**Crystals that contain nitrogen: densities**

Calculations with MACE-MPA-0 in MACE gave the densities of the 11 crystals that contain nitrogen in this table. The mean atomic mass follows directly from the formula and is not a calculated value. Some of these crystals exist only on paper, and calculations like these do not show which can be made.

| crystal | structure | density (g/cm³) | mean atomic mass (u) |
|---|---|---|---|
| Ba2VPN4 | P4mm | 5.61 | 51.6 |
| Hf3TiN4 | Pm-3m | 11.81 | 79.9 |
| AlGa2N3 | Cc | 5.09 | 34.7 |
| Ga3SbAsPN2 | Cm | 5.36 | 58.1 |
| ZrTiN2O | I4mm | 3.73 | 36.6 |
| ScAl3N4 | Cm | 3.26 | 22.7 |
| ZrHfWN3 | P3m1 | 11.95 | 82.6 |
| Hf3VN4 | Cmmm | 11.99 | 80.3 |
| Ti2NbMo3N6 | P3m1 | 7.59 | 46.7 |
| LuSc2N3 | Immm | 6.97 | 51.2 |
| Nb8N5 | P4/mmm | 8.11 | 62.6 |

Crystals with a higher mean atomic mass mostly have a higher density. Ga3SbAsPN2 and Ti2NbMo3N6 go against it. Although the mean atomic mass of Ga3SbAsPN2 (58.1 u) is higher than that of Ti2NbMo3N6 (46.7 u), its density (5.36 g/cm³) is lower than the 7.59 g/cm³ of Ti2NbMo3N6. Density is mean atomic mass over volume per atom. The atoms of Ga3SbAsPN2 are heavier than those of Ti2NbMo3N6, but its volume per atom, 17.99 Å³ against 10.22 Å³, is larger by more, so Ga3SbAsPN2 is the less dense. Hf3VN4 has the highest density in the table, 11.99 g/cm³. ScAl3N4 has the lowest density, 3.26 g/cm³.